# Density of states near the Fermi level, distance to the site's neighbours and change in volume per atom for a set of point defects in crystals that contain silicon

For this exercise I calculated the density of states near the Fermi level, distance to the site's neighbours and change in volume per atom of 14 point defects in crystals that contain silicon with HISS, running the unnamed code, and collected the results in the table below.

| crystal | crystal structure | defect | DOS within 0.4 eV of the Fermi level (states/eV per atom) | mean distance to neighbours (Å) | change in volume (%) |
|---|---|---|---|---|---|
| Si6GeC | R3m | P-doped, cell of 32 atoms | 0.087 | 2.0680 | -0.169 |
| FeCo2Si | Heusler | Sn-doped, cell of 32 atoms | 0.108 | 2.5246 | 2.653 |
| MoSi2 | I4/mmm | Ta-doped, cell of 27 atoms | 0.127 | 2.6123 | 0.990 |
| BaSi2 | CdI2 type | 16.7% Sc | 0.184 | 3.0400 | -5.477 |
| Nb2Si3C5 | P3m1 | 16.7% Sb | 0.200 | 2.3913 | 12.670 |
| Pt2Si | I4/mmm | Sn-doped, cell of 24 atoms | 0.247 | 2.7540 | 2.596 |
| SrPt2Si | P6_222 | La-doped, cell of 36 atoms | 0.306 | 3.5056 | -0.125 |
| TiSi | Pnma | Sb-doped, cell of 32 atoms | 0.306 | 2.7491 | 2.886 |
| YSi2 | I4_1/amd | Ge-doped, cell of 30 atoms | 0.334 | 2.4415 | 0.760 |
| Nb5Si3 | P6_3/mcm | Sb-doped, cell of 32 atoms | 0.380 | 2.8725 | 1.624 |
| Ti10Si3Ge3 | P-62m | Ga-doped, cell of 32 atoms | 0.387 | 2.7423 | 0.562 |
| Hf3Si2 | P4/mbm | 8.33% Nb | 0.427 | 2.7128 | -1.458 |
| Ti6SiGe2 | P-62m | Sb-doped, cell of 54 atoms | 0.432 | 2.6666 | 1.309 |
| Co3Si | P6_3/mmc | Ge-doped, cell of 24 atoms | 0.453 | 2.4299 | 1.004 |

No crystal in the table has a density of states near the Fermi level above that of Ge-doped Co3Si (0.453 states/eV per atom) or below that of P-doped Si6GeC (0.087 states/eV per atom). Among these crystals, knowing the distance to the site's neighbours tells me little about the density of states near the Fermi level.

With distance to the site's neighbours values of 2.7540 Å and 2.7128 Å, Sn-doped Pt2Si and Hf3Si2 with 8.33% Nb are hard to tell apart by distance to the site's neighbours. Their density of states near the Fermi level separates them clearly, 0.247 states/eV per atom against 0.427 states/eV per atom. A mean density of states near the Fermi level of 0.375 states/eV per atom holds for the 3 crystals that contain titanium, and one of 0.259 states/eV per atom for all others.